### Results for crystals that contain carbon: degree of spin polarisation near the Fermi level, maximum atomic spin moment and Fermi velocity

I have now computed degree of spin polarisation near the Fermi level, maximum atomic spin moment and Fermi velocity for 11 crystals that contain carbon with PBE, running GPAW, and the results are collected in the following table. I did not relax the structures in this step. They come from an earlier relaxation with PBEsol. The mean atomic mass in the table is not a calculated result. It follows directly from the formula of each crystal.

```
crystal  structure  degree of spin polarisation (%)  mean atomic mass (u)  max. spin moment of an atom (μB)  mean Fermi velocity (×10⁵ m/s)
HfCrCN      P4/mmm                            46.55                  64.1                             2.175                             4.0
VC         WC type                             9.10                  31.5                             0.388                             2.5
TiSnPbC       Pmm2                            14.90                  96.4                             0.886                             3.1
ZrCrCN         R3m                            50.82                  42.3                             2.132                             3.2
TiCrCN      P4/mmm                            41.13                  31.5                             1.501                             2.9
VCrCN       P4/mmm                            26.54                  32.2                             1.305                             2.9
TiSiSnC       Pmm2                             8.03                  51.7                             0.615                             2.6
NbCrSiC        R3m                            15.60                  46.2                             0.500                             2.7
TaCrC2        R-3m                            30.82                  64.2                             1.673                             3.8
ZrCrCN      P4/mmm                            43.97                  42.3                             2.176                             4.0
TiCrCN         R3m                            43.03                  31.5                             1.718                             2.6
```

On the whole, a higher degree of spin polarisation near the Fermi level is mostly found in the crystals whose maximum atomic spin moment is larger. The trend does not hold for ZrCrCN (P4/mmm) and ZrCrCN (R3m). Although the maximum atomic spin moment of ZrCrCN (P4/mmm) is larger (2.176 μB compared with 2.132 μB), its degree of spin polarisation near the Fermi level of 43.97 % is lower than the 50.82 % of ZrCrCN (R3m). The 8 crystals that contain chromium have a mean degree of spin polarisation near the Fermi level of 37.31 %, while the others average 10.68 %.